Crystals that contain iodine: elastic constant C33 and bulk modulus

Here are 6 crystals that contain iodine. For each I give the elastic constant C33 and bulk modulus as I calculated them at the rev-vdW-DF2 level with Quantum ESPRESSO.

\begin{tabular}{lrrr}
\hline
crystal & structure & C33 (GPa) & bulk modulus (GPa) \\
\hline
La2GeI2 & R-3m & 31 & 24 \\
AuI & P4\_2/ncm & 24 & 16 \\
SnIBr & P3m1 & 20 & 16 \\
PbIBr & P3m1 & 17 & 14 \\
HgI2 & P4\_2/nmc & 15 & 14 \\
PI3 & P6\_3 & 14 & 9 \\
\hline
\end{tabular}

La2GeI2 comes out on top in elastic constant C33 at 31 GPa, while PI3 sits at the bottom with 14 GPa. As far as I can see, bulk modulus and elastic constant C33 tend to rise together here.